### Crystals of four elements: shear modulus, maximum zone-centre phonon frequency without LO shift and minimum optical phonon frequency

The table holds calculated shear modulus, maximum zone-centre phonon frequency without LO shift and minimum optical phonon frequency. It covers 14 crystals of four elements. The method is MACE-MPA-0, and the program is MACE. Mean atomic masses were not calculated by the method. They are taken from the formula.

```
crystal             shear modulus (GPa)  mean atomic mass (u)  max. phonon at Γ, no LO shift (cm⁻¹)  min. optical phonon at Γ (cm⁻¹)
ZrMnB2O6 (R-3)                    64.87                  26.4                                1145.8                            135.5
Sr2ZrHfO6 (P2_1/c)                86.17                  54.1                                 754.6                             88.8
AlGaIn5N7 (R3m)                   53.35                  54.9                                 722.0                             41.8
ScAl2InN4 (I-4)                   67.50                  33.7                                 659.4                            172.6
Zr2NbMoC4 (C2/m)                 177.52                  52.4                                 659.3                             71.3
TiTa2Nb2N5 (C2/m)                 75.44                  66.6                                 558.9                             74.0
Ti2V2Si3Ge (Pm)                   90.69                  44.3                                 437.7                            126.3
Al2Ag2SeS3 (C2)                   17.00                  55.6                                 406.5                             33.2
MgZn4CdS6 (C2)                    25.82                  49.2                                 330.8                             69.0
Cr2PdRuP4 (P-3m1)                 54.92                  54.4                                 305.6                             62.2
AlGa3Sb3As (P3m1)                 26.68                  84.5                                 293.5                             39.4
ZrHfIrP (Pm)                      67.54                 123.2                                 278.2                             77.6
Mn2Ni6Pd3Pt (Pmm2)                77.12                  81.4                                 241.4                             76.2
CsNaCd8Sb6 (Pmmm)                  3.25                 111.6                                 133.2                            -57.1
```

The shear modulus ranges from 3.25 GPa for CsNaCd8Sb6 to 177.52 GPa for Zr2NbMoC4. The shear moduli mostly follow the minimum optical phonon frequencies. A crystal with a higher minimum optical phonon frequency usually has a higher shear modulus. ZrMnB2O6 and Zr2NbMoC4 are one exception to this. The minimum optical phonon frequency of ZrMnB2O6 is higher (135.5 cm⁻¹ against 71.3 cm⁻¹). Its shear modulus is lower (64.87 GPa against 177.52 GPa). The mean shear modulus is 99.03 GPa for the 4 crystals that contain zirconium. For the remaining crystals it is 49.18 GPa.

Phonon frequencies below zero in this table are imaginary frequencies written as negative numbers. Such a frequency shows that the structure is not stable as given.